**Crystals of space group Ia-3 and their calculated densities**

For 9 crystals of space group Ia-3, the densities were calculated with PBE, using VASP, and the results are collected in the table. Mean atomic masses were worked out from the formulas and do not depend on the method of calculation.

| crystal | mean atomic mass (u) | density (g/cm³) |
|---|---|---|
| Ge | 72.63 | 5.49 |
| Na | 22.99 | 0.89 |
| Cd | 112.41 | 5.80 |
| Pd | 106.42 | 8.64 |
| Br | 79.90 | 3.79 |
| Ta2N3 | 80.78 | 11.37 |
| Si | 28.09 | 2.53 |
| Ca | 40.08 | 1.31 |
| Cu | 63.55 | 6.57 |

The density spans from 0.89 g/cm³ for Na to 11.37 g/cm³ for Ta2N3. In most pairs of crystals, the one with the higher density also has the higher mean atomic mass. Ta2N3 and Cd go against this tendency: Ta2N3 has the higher density (11.37 g/cm³ against 5.80 g/cm³), yet its mean atomic mass is lower, 80.78 u against 112.41 u. Why is Cd less dense than Ta2N3 when its atoms are heavier? They take up more room, at 32.17 Å³ per atom against 11.80 Å³.